### Calculated refractive index and minimum direct gap of crystals of two elements

This table holds calculated refractive index and minimum direct gap for 9 crystals of two elements. The calculations used PBE+D3(BJ) as implemented in VASP.

```
crystal,structure,long-wavelength refractive index,minimum direct gap (eV)
GaN,zinc blende,2.462,1.68
CdCl2,fluorite,2.083,2.44
BSb,zinc blende,3.345,2.66
YI3,P-31m,2.138,2.73
BaI2,P-62m,2.130,2.95
GeC,zinc blende,2.813,3.37
ZnCl2,Pna2_1,1.760,3.99
RbBr,CsCl type,1.706,4.28
BaCl2,fluorite,1.716,5.58
```

Of all entries, BSb shows the highest refractive index (3.345) and RbBr the lowest refractive index (1.706). A larger minimum direct gap mostly goes with a lower refractive index in this table. GeC runs against this: its minimum direct gap is larger than that of CdCl2 (3.37 eV against 2.44 eV), yet its refractive index is higher (2.813 against 2.083).